Table of volume per atom, formation energy and maximum atomic spin moment for crystals of space group P6_3/mmc

The values below were calculated, not measured. They cover volume per atom, formation energy and maximum atomic spin moment for 12 crystals of space group P6_3/mmc and were obtained with PBE in VASP. Unlike the other columns, the mean atomic mass followed directly from the formula.

| crystal | mean atomic mass (u) | volume per atom (Å³) | formation energy (eV/atom) | max. spin moment of an atom (μB) |
|---|---|---|---|---|
| Ta2GaNi3 | 101 | 13.47 | -0.309 | 0.0 |
| Mn3In10Cu | 98 | 21.66 | 0.134 | 3.4 |
| Ta2FeTc3 | 118 | 15.29 | -0.160 | 1.6 |
| Zr2MnP2 | 60 | 16.18 | -1.031 | 0.9 |
| Al4Fe3Sn6 | 76 | 18.77 | 0.098 | 1.3 |
| YGa9Co | 70 | 17.85 | -0.210 | 0.0 |
| Hf9V3WAs | 144 | 19.74 | -0.189 | 0.0 |
| Lu9MnW4 | 169 | 23.30 | 0.195 | 2.6 |
| Mn6Sn3PbC | 82 | 16.09 | 0.052 | 2.1 |
| In3TlNi6 | 90 | 15.74 | -0.075 | 0.0 |
| SrLi2Fe2 | 43 | 19.18 | 0.425 | 2.6 |
| Hf2V3Ru | 102 | 16.32 | -0.300 | 0.0 |

In formation energy, the table spanned -1.031 eV/atom (Zr2MnP2) to 0.425 eV/atom (SrLi2Fe2). In most pairs of crystals, the one with the larger maximum atomic spin moment also had the higher formation energy.

The comparison of Zr2MnP2 with YGa9Co ran the other way. With 0.9 μB against 0.0 μB, Zr2MnP2 had the larger maximum atomic spin moment, yet its formation energy of -1.031 eV/atom was lower than the -0.210 eV/atom of YGa9Co. Crystals that contain iron, 3 in all, averaged 0.121 eV/atom in formation energy, against -0.193 eV/atom for the remaining ones.